For 14 point defects in crystals that contain arsenic, the maximum shift of a host atom, defect formation energy and outward shift of the neighbours were calculated with PET-OMat-S using UPET, and the results are given below.

<table>
<tr><th>crystal</th><th>crystal structure</th><th>defect</th><th>max. shift of a host atom (Å)</th><th>defect formation energy (eV)</th><th>mean outward shift of neighbours (Å)</th></tr>
<tr><td>Al3In3As2P4</td><td>Cm</td><td>P vacancy (site 3 of 4), cell of 35 atoms</td><td>0.375</td><td>2.394</td><td>-0.131</td></tr>
<tr><td>In3Sb2As</td><td>Imm2</td><td>Sb vacancy (site 2 of 2), −0.75% biaxial strain in the (100) plane, cell of 29 atoms</td><td>0.735</td><td>1.490</td><td>-0.198</td></tr>
<tr><td>GaInAs2</td><td>R3m</td><td>As vacancy (next to 4 In), cell of 31 atoms</td><td>0.280</td><td>1.958</td><td>-0.207</td></tr>
<tr><td>AlAs</td><td>wurtzite</td><td>As vacancy, cell of 47 atoms</td><td>0.217</td><td>3.719</td><td>-0.179</td></tr>
<tr><td>Ga3AsP2</td><td>I-4m2</td><td>Ga vacancy (next to 2 As and 2 P), cell of 29 atoms</td><td>0.373</td><td>3.501</td><td>-0.244</td></tr>
<tr><td>FeAs2</td><td>Pnnm</td><td>As-on-Fe antisite, cell of 24 atoms</td><td>0.224</td><td>3.373</td><td>0.200</td></tr>
<tr><td>Al2AsP</td><td>P-4m2</td><td>P vacancy, cell of 31 atoms</td><td>0.113</td><td>3.909</td><td>-0.104</td></tr>
<tr><td>Ga3AlAs4</td><td>Pmm2</td><td>As-on-Ga antisite (site 1 of 2), cell of 32 atoms</td><td>0.133</td><td>1.858</td><td>0.121</td></tr>
<tr><td>Ga2In4As3P3</td><td>Cm</td><td>Ga-on-In antisite (site 4 of 4), cell of 36 atoms</td><td>0.149</td><td>-0.320</td><td>-0.140</td></tr>
<tr><td>AlGa2As3</td><td>Imm2</td><td>As vacancy (next to 1 Al and 3 Ga), −1% biaxial strain in the (001) plane, cell of 29 atoms</td><td>0.517</td><td>2.943</td><td>-0.223</td></tr>
<tr><td>Al2In4AsP5</td><td>Pm</td><td>P vacancy (site 4 of 5), cell of 23 atoms</td><td>0.307</td><td>2.500</td><td>-0.141</td></tr>
<tr><td>In3SbAsP</td><td>P3m1</td><td>P-on-As antisite, cell of 24 atoms</td><td>0.103</td><td>0.087</td><td>-0.063</td></tr>
<tr><td>In4SbAsP2</td><td>Amm2</td><td>As-on-In antisite (next to 2 P and 2 Sb), cell of 32 atoms</td><td>0.108</td><td>1.057</td><td>-0.058</td></tr>
<tr><td>Ca2AsCl</td><td>P3m1</td><td>Ca vacancy (4-fold site), +1.5% biaxial strain in the (0001) plane, cell of 35 atoms</td><td>0.101</td><td>4.057</td><td>0.021</td></tr>
</table>

The maximum shift of a host atom and the outward shift of the neighbours tend to move in opposite directions: a larger maximum shift of a host atom usually goes with a smaller outward shift of the neighbours. Compared with the P vacancy in Al2AsP, the As-on-Fe antisite in FeAs2 has a larger maximum shift of a host atom (0.224 Å against 0.113 Å) but a larger outward shift of the neighbours (0.200 Å against -0.104 Å), which runs against the trend. The maximum shift of a host atom ranges from 0.101 Å for the Ca vacancy in Ca2AsCl to 0.735 Å for the Sb vacancy in In3Sb2As.

The defects are neutral, and their energies are given for atoms exchanged with the pure elements.